The table holds calculated band gap, density and mean nearest-neighbour distance. It covers 15 crystals that contain oxygen. The calculations used r2SCAN in VASP. Mean atomic mass comes from the chemical formula alone, not from the calculations.

| crystal | structure | mean atomic mass (u) | band gap (eV) | density (g/cm³) | mean nearest-neighbour distance (Å) |
|---|---|---|---|---|---|
| Pb2O3 | P2_1/c | 92 | 1.388 | 9.809 | 2.188 |
| LaTi2TaO8 | I-4m2 | 45 | 2.927 | 5.711 | 1.888 |
| Ag3PO3 | R3c | 58 | 1.333 | 7.023 | 1.930 |
| P2O3 | P4_2/mcm | 22 | 0.000 | 3.367 | 2.032 |
| RbO | Immm | 51 | 2.277 | 3.798 | 2.167 |
| Ba2SnPbO6 | Fm-3m | 70 | 0.000 | 7.717 | 2.254 |
| IrRuO4 | P2_1/c | 60 | 0.000 | 10.258 | 1.983 |
| HfGeSO2 | P4/mmm | 63 | 0.801 | 6.304 | 2.284 |
| NaTaO3 | R-3 | 50 | 5.173 | 6.525 | 2.006 |
| IrRu3O8 | C2/m | 52 | 0.000 | 8.210 | 1.944 |
| CrAuO2 | R-3m | 70 | 1.196 | 9.671 | 2.019 |
| Al4CN2O | I-42m | 20 | 2.464 | 3.159 | 1.906 |
| NaAg7O4 | R-3m | 70 | 0.850 | 6.470 | 2.061 |
| MgZrAl2O6 | P4/mmm | 27 | 2.330 | 4.653 | 1.950 |
| VGaO4 | P2/c | 31 | 1.805 | 5.286 | 1.815 |

There is a positive tendency. Where the mean atomic mass is higher, the density is mostly higher too. Not every pair fits. For NaAg7O4 the mean atomic mass is 70 u and the density is 6.470 g/cm³. For IrRu3O8 they are 52 u and 8.210 g/cm³. The density of NaAg7O4 is lower, although its mean atomic mass is higher.

Why is NaAg7O4 less dense than IrRu3O8 despite its heavier atoms? The volume per atom of NaAg7O4 is 18.0 Å³. For IrRu3O8 it is 10.5 Å³. Density equals mean atomic mass divided by volume per atom, and the volume difference outweighs the mass difference. The tendency also fails for Ba2SnPbO6 compared with IrRuO4. Ba2SnPbO6 has the higher mean atomic mass (70 u against 60 u). Its density is nevertheless lower (7.717 g/cm³ against 10.258 g/cm³). For Ba2SnPbO6 the mean atomic mass is higher than for IrRuO4. The density of Ba2SnPbO6 is nonetheless lower. This follows from the volumes per atom, 15.0 Å³ for Ba2SnPbO6 and 9.6 Å³ for IrRuO4. IrRuO4 has the highest density in the table, 10.258 g/cm³. Al4CN2O has the lowest density, 3.159 g/cm³.